Density, band gap and volume per atom calculated for crystals of three elements

The following table summarizes the density, band gap and volume per atom of 8 crystals of three elements, as calculated with VASP at the MS0 level. The values of the mean atomic mass follow from the formula of each crystal and are not computed quantities.

```json
[
  {"crystal": "Ba2AuSb", "structure": "Heusler", "density (g/cm³)": 7.0, "band gap (eV)": 0.78, "mean atomic mass (u)": 148, "volume per atom (Å³)": 35.114},
  {"crystal": "Sr2AuSb", "structure": "Heusler", "density (g/cm³)": 6.7, "band gap (eV)": 0.68, "mean atomic mass (u)": 123, "volume per atom (Å³)": 30.681},
  {"crystal": "Ca2AuSb", "structure": "Heusler", "density (g/cm³)": 6.3, "band gap (eV)": 0.27, "mean atomic mass (u)": 100, "volume per atom (Å³)": 26.375},
  {"crystal": "AlGaSe5", "structure": "I-4", "density (g/cm³)": 4.5, "band gap (eV)": 2.11, "mean atomic mass (u)": 70, "volume per atom (Å³)": 25.780},
  {"crystal": "Mo6As5P", "structure": "P-62m", "density (g/cm³)": 8.7, "band gap (eV)": 0.00, "mean atomic mass (u)": 82, "volume per atom (Å³)": 15.582},
  {"crystal": "TiVGe", "structure": "P4/nmm", "density (g/cm³)": 6.4, "band gap (eV)": 0.00, "mean atomic mass (u)": 57, "volume per atom (Å³)": 14.814},
  {"crystal": "LuZrN2", "structure": "R-3m", "density (g/cm³)": 9.7, "band gap (eV)": 0.00, "mean atomic mass (u)": 74, "volume per atom (Å³)": 12.546},
  {"crystal": "TaNbN2", "structure": "P-6", "density (g/cm³)": 11.1, "band gap (eV)": 0.00, "mean atomic mass (u)": 75, "volume per atom (Å³)": 11.333}
]
```

The band gap rises consistently along the series Ca2AuSb 0.27 eV, Sr2AuSb 0.68 eV, Ba2AuSb 0.78 eV, in which one element is exchanged for the one below it in the same group. In most cases, the band gap is larger where the volume per atom is larger. Contrary to this tendency, Sr2AuSb has a larger volume per atom than AlGaSe5 (30.681 Å³ against 25.780 Å³), while its band gap is smaller (0.68 eV against 2.11 eV).